### Properties of films that contain tin: density of states near the Fermi level and work function

This table collects calculated density of states near the Fermi level and work function for 9 films that contain tin. All values come from PW91 calculations carried out in GPAW. The calculations start from structures relaxed beforehand with PBE.

```
crystal,crystal structure,film,DOS within 0.2 eV of the Fermi level (states/eV per atom),work function (eV)
SiSn(100),Pmma,"8.6 Å, H-capped",0.0,4.13
TaWSi2GeSn(100),–,"8 Å, Sn at the surface",0.6,4.47
InSn(10-11),–,"12 Å, Sn at the surface",0.5,4.08
Sn2Pb3(0001),–,"15 Å, Sn at the surface",0.7,4.05
AuSn4(001),Ccce,6.6 Å,0.4,4.00
CuAuSn2(10-10),–,"8 Å, Sn at the surface",0.6,4.26
Cu3Sn(0001),–,"9 Å, Sn at the surface",0.3,4.47
CuAuSnSb(10-10),–,"8 Å, Sb at the surface",0.4,4.85
InAu2Sn2Bi(110),–,"9 Å, Bi at the surface",0.5,4.20
```

Within this set, knowing the density of states near the Fermi level of a crystal says little about its work function.